## Films that contain oxygen: electron affinity, band gap and ionisation energy

For 6 films that contain oxygen, the electron affinity, band gap and ionisation energy were calculated with PBE+D3(BJ), using VASP 6.6.1. The values are given in the table below. The structures used here were obtained beforehand by relaxation with r2SCAN.

| crystal | crystal structure | film | electron affinity (eV) | band gap (eV) | ionisation energy (eV) |
|---|---|---|---|---|---|
| In2O3(0001) | R-3c | 9.7 Å | 4.8 | 1.4 | 6.270 |
| SrBiIO2(100) | Cmcm | 11.7 Å | 4.3 | 1.7 | 5.981 |
| Zn2SiO4(010) | Pbam | 14.0 Å | 3.5 | 2.0 | 5.538 |
| NaHO(010) | P2_1/m | 10.1 Å | 1.5 | 2.7 | 4.167 |
| KSrCO3F(11-20) | P-6m2 | 13.1 Å | 1.8 | 3.6 | 5.425 |
| Li2SiO3(110) | Cmc2_1 | 4.6 Å | 2.4 | 4.0 | 6.454 |

The lowest ionisation energy is obtained for NaHO(010), with 4.167 eV, and the highest for Li2SiO3(110), with 6.454 eV. As a rule, the crystals with the higher ionisation energy are also those with the larger electron affinity. An exception is found in Li2SiO3(110) and SrBiIO2(100): Li2SiO3(110) has the higher ionisation energy of the two (6.454 eV against 5.981 eV), yet its electron affinity is smaller than that of SrBiIO2(100) (2.4 eV against 4.3 eV).